Take 15 point defects in crystals that contain aluminium. Their defect formation energy and maximum shift of a host atom, as listed below, were obtained from PBE calculations in VASP.

```json
[
  {"crystal": "AlGa4As5", "crystal structure": "R3m", "defect": "Ga-on-As antisite (site 1 of 5), cell of 30 atoms", "defect formation energy (eV)": 1.92, "max. shift of a host atom (Å)": 0.052},
  {"crystal": "Al2Cd", "crystal structure": "I4/mmm", "defect": "Al-on-Cd antisite, cell of 27 atoms", "defect formation energy (eV)": -0.31, "max. shift of a host atom (Å)": 0.050},
  {"crystal": "ScAlGaN3", "crystal structure": "P3m1", "defect": "Ga-on-Al antisite, cell of 24 atoms", "defect formation energy (eV)": 2.33, "max. shift of a host atom (Å)": 0.039},
  {"crystal": "AlIn3O6", "crystal structure": "R3", "defect": "Cu interstitial, cell of 41 atoms", "defect formation energy (eV)": 3.51, "max. shift of a host atom (Å)": 0.321},
  {"crystal": "Al4Ga3As7", "crystal structure": "R3m", "defect": "As vacancy (site 1 of 7), cell of 41 atoms", "defect formation energy (eV)": 3.76, "max. shift of a host atom (Å)": 0.367},
  {"crystal": "AlGaSe3", "crystal structure": "R-3", "defect": "Al-on-Ga antisite, cell of 30 atoms", "defect formation energy (eV)": -0.93, "max. shift of a host atom (Å)": 0.103},
  {"crystal": "Al4C3", "crystal structure": "R-3m", "defect": "Cu interstitial, cell of 29 atoms", "defect formation energy (eV)": 3.14, "max. shift of a host atom (Å)": 0.233},
  {"crystal": "AlSb", "crystal structure": "Cmc2_1", "defect": "Al-on-Sb antisite, −1% biaxial strain in the (10-10) plane, cell of 32 atoms", "defect formation energy (eV)": 2.75, "max. shift of a host atom (Å)": 0.134},
  {"crystal": "Sc3AlN4", "crystal structure": "C2/m", "defect": "Sc vacancy (site 1 of 2), cell of 31 atoms", "defect formation energy (eV)": 8.93, "max. shift of a host atom (Å)": 0.134},
  {"crystal": "AlCl3", "crystal structure": "R-3c", "defect": "Al interstitial, cell of 33 atoms", "defect formation energy (eV)": 8.71, "max. shift of a host atom (Å)": 1.144},
  {"crystal": "Al2SbAs", "crystal structure": "Cm", "defect": "Al vacancy (site 5 of 6), cell of 23 atoms", "defect formation energy (eV)": 2.62, "max. shift of a host atom (Å)": 0.343},
  {"crystal": "Al8Sb3As2P3", "crystal structure": "P3m1", "defect": "Al-on-P antisite (site 3 of 3), cell of 48 atoms", "defect formation energy (eV)": 3.52, "max. shift of a host atom (Å)": 0.140},
  {"crystal": "Al5GaN6", "crystal structure": "Cm", "defect": "Al vacancy (site 4 of 5), cell of 35 atoms", "defect formation energy (eV)": 9.01, "max. shift of a host atom (Å)": 0.223},
  {"crystal": "Al2GaSb3", "crystal structure": "P3m1", "defect": "Ga-on-Al antisite (site 2 of 2), cell of 24 atoms", "defect formation energy (eV)": 0.03, "max. shift of a host atom (Å)": 0.004},
  {"crystal": "Ti2TaAl11Ni2", "crystal structure": "P4mm", "defect": "Ti-on-Ni antisite (next to 12 Al), cell of 32 atoms", "defect formation energy (eV)": 0.51, "max. shift of a host atom (Å)": 0.123}
]
```

In the table, the Al vacancy in Al5GaN6 has the highest defect formation energy. That value is 9.01 eV. At the other end sits the Al-on-Ga antisite in AlGaSe3, with -0.93 eV. The defect formation energy and the maximum shift of a host atom tend to move together. A higher defect formation energy usually comes with a larger maximum shift of a host atom. There can be exceptions. Not every pair follows this. For the Sc vacancy in Sc3AlN4, the defect formation energy is 8.93 eV, above the 2.62 eV of the Al vacancy in Al2SbAs. But the maximum shift of a host atom of the Sc vacancy in Sc3AlN4 is 0.134 Å, which is smaller than the 0.343 Å of the Al vacancy in Al2SbAs. Take the 3 crystals that contain nitrogen as one group. Their defect formation energy averages 6.76 eV. Everything else averages 2.44 eV. We treat the defects as neutral. Each energy assumes the atoms come from or go to the pure elements.